Each row gives one of 10 crystals that contain silver. The columns hold the maximum zone-centre phonon frequency without LO shift, volume per atom and formation energy, as calculated with PBE in GPAW. Densities from PBE are usually slightly low. This follows from volumes that are slightly larger than measured.

| crystal | structure | max. phonon at Γ, no LO shift (cm⁻¹) | volume per atom (Å³) | formation energy (eV/atom) |
|---|---|---|---|---|
| AgPb | CsCl type | 72.2 | 24.5 | 0.08 |
| AgAuPb2 | Heusler | 67.3 | 24.4 | 0.03 |
| KAg2PS4 | I-42m | 498.2 | 23.5 | -0.49 |
| Ag2Bi | P6/mmm | 120.0 | 22.8 | 0.14 |
| NaAgCl2 | P4/mmm | 185.9 | 22.4 | -1.16 |
| InAgAu3 | P3m1 | 144.2 | 21.1 | -0.07 |
| Ca3Ag3AsP2 | P-6 | 242.0 | 20.7 | -0.78 |
| CuAgCl2 | P4/mmm | 204.5 | 19.8 | -0.30 |
| YAgF4 | R-3m | 415.5 | 15.2 | -3.04 |
| Al2CuAgO4 | P-6m2 | 788.0 | 10.9 | -1.97 |

The volume per atom ranges from 10.9 Å³ for Al2CuAgO4 to 24.5 Å³ for AgPb. A higher formation energy usually goes with a larger volume per atom here. This is a tendency, not a strict rule. Compare CuAgCl2 with NaAgCl2. The formation energy of CuAgCl2 is higher, at -0.30 eV/atom versus -1.16 eV/atom. Its volume per atom, at 19.8 Å³ versus 22.4 Å³, is smaller all the same. Ag2Bi and AgAuPb2 form a further exception. Ag2Bi has the higher formation energy, 0.14 eV/atom against 0.03 eV/atom, yet its volume per atom is smaller, 22.8 Å³ against 24.4 Å³.